Formation energy and mean nearest-neighbour distance of crystals of space group I4/mmm

For this table we took 15 crystals of space group I4/mmm and ran r2SCAN calculations in VASP 6.6.1 to get their formation energy and mean nearest-neighbour distance. Unlike the other columns, the mean atomic mass needed no calculation, since the formula fixed it.

```
crystal       mean atomic mass (u)  formation energy (eV/atom)  mean nearest-neighbour distance (Å)
CsRbK2Nb4O12                    43                     −2.7159                               2.1838
Mg2ScPO2                        26                     −2.4086                               2.1530
Ba3NiO4                         67                     −2.3460                               2.2115
Zr3NbN4                         53                     −1.7735                               2.2649
Hf2TiCN2                        74                     −1.7483                               2.2012
HfTi2C3                         52                     −1.0385                               2.1535
TiPd2                           87                     −0.6593                               2.6708
As2SeO2                         52                     −0.4544                               2.2901
ZnPb2Te3                       144                     −0.3521                               2.8846
YAl8Cu4                         43                     −0.3446                               2.6136
CdCu2S2                         61                     −0.2061                               2.5075
Na2SnBi5                       151                     −0.0947                               3.4444
VGe2                            65                     −0.0866                               2.6384
AlHg2                          143                      0.2191                               3.0147
Al3Sn                           50                      0.2344                               2.9732
```

As a tendency rather than a strict rule, the crystals with the higher formation energies also had the larger mean nearest-neighbour distances. One exception was HfTi2C3 against Ba3NiO4. HfTi2C3 had the higher formation energy (−1.0385 eV/atom against −2.3460 eV/atom), yet its mean nearest-neighbour distance was smaller, 2.1535 Å against 2.2115 Å. Of all the crystals, Na2SnBi5 had the largest mean nearest-neighbour distance, 3.4444 Å, and Mg2ScPO2 had the smallest mean nearest-neighbour distance, 2.1530 Å.